Computed elastic constant C12, elastic constant C44, density and Poisson's ratio of selected crystals that contain cadmium

For 8 crystals that contain cadmium, the elastic constant C12, elastic constant C44, density and Poisson's ratio were calculated with MACE-MPA-0+D3(BJ) using MACE 0.3.16, and the results are given below.

| crystal | C12 (GPa) | C44 (GPa) | density (g/cm³) | Poisson's ratio |
|---|---|---|---|---|
| CdS (wurtzite) | 54 | 10.1 | 4.7 | 0.40 |
| ScInCdO4 (R3m) | 126 | 20.2 | 5.7 | 0.39 |
| MgZn3CdO5 (R3m) | 90 | 27.8 | 5.3 | 0.37 |
| AlCd2AgTe4 (I-42m) | 36 | 19.1 | 5.5 | 0.37 |
| Mg3Zn2CdS6 (P3m1) | 51 | 14.8 | 3.2 | 0.36 |
| AlCd2CuTe4 (I-42m) | 40 | 21.1 | 5.5 | 0.36 |
| MgZnCdSe3 (P3m1) | 40 | 13.1 | 4.7 | 0.36 |
| HfCd2GeO6 (R3) | 144 | 82.9 | 8.2 | 0.29 |

- The highest density belongs to HfCd2GeO6, at 8.2 g/cm³, while Mg3Zn2CdS6 has the lowest, at 3.2 g/cm³.
- As a tendency, the elastic constant C44 increases with the density, so crystals with a higher density mostly show a higher elastic constant C44.
- ScInCdO4 and MgZn3CdO5 break the pattern. The density is 5.7 g/cm³ for ScInCdO4 and 5.3 g/cm³ for MgZn3CdO5, yet the elastic constant C44 of ScInCdO4, 20.2 GPa, is lower than the 27.8 GPa of MgZn3CdO5.
- The 3 crystals that contain oxygen have a mean density of 6.4 g/cm³, while the others have one of 4.7 g/cm³.